Calculations with PBE in VASP give the electron affinity, minimum direct gap and mean nearest-neighbour distance of the 13 films with (11-20) faces listed in the table below.

```
crystal            crystal structure    film  electron affinity (eV)  minimum direct gap (eV)  mean nearest-neighbour distance (Å)
Cs2O(11-20)                     R-3m   4.3 Å                   1.350                    0.741                                 2.67
MgO(11-20)                  P6_3/mmc   7.0 Å                   2.333                    2.982                                 1.99
Mg3TeSeS(11-20)                 P3m1   4.3 Å                   3.157                    3.094                                 2.48
Mg3ZnO4(11-20)                  P3m1   6.6 Å                   3.159                    2.339                                 1.93
MgSiN2(11-20)                    R3m   6.2 Å                   3.293                    1.663                                 1.77
Zn2CdTe3(11-20)                 P3m1   8.9 Å                   3.704                    1.571                                 2.67
Cd3TeSe2(11-20)                 P3m1   4.5 Å                   3.753                    1.889                                 2.64
CaCd2As2(11-20)                P-3m1   8.9 Å                   3.863                    0.399                                 2.77
InP(11-20)                  wurtzite  14.7 Å                   4.184                    1.038                                 2.56
Hg3TeSeS(11-20)                 P3m1   6.7 Å                   4.587                    0.728                                 2.63
GaInSbP(11-20)                   R3m   6.4 Å                   4.646                    0.344                                 2.54
Al2GaSbAs2(11-20)               P3m1   6.3 Å                   4.859                    0.298                                 2.51
Cd2SeS(11-20)                   R-3m   7.9 Å                   4.926                    0.263                                 2.60
```

A larger minimum direct gap mostly goes together with a smaller electron affinity in this table, although some crystals depart from this. Cd3TeSe2(11-20) is an exception: its minimum direct gap is larger than that of Cs2O(11-20) (1.889 eV against 0.741 eV), yet its electron affinity is larger, 3.753 eV against 1.350 eV.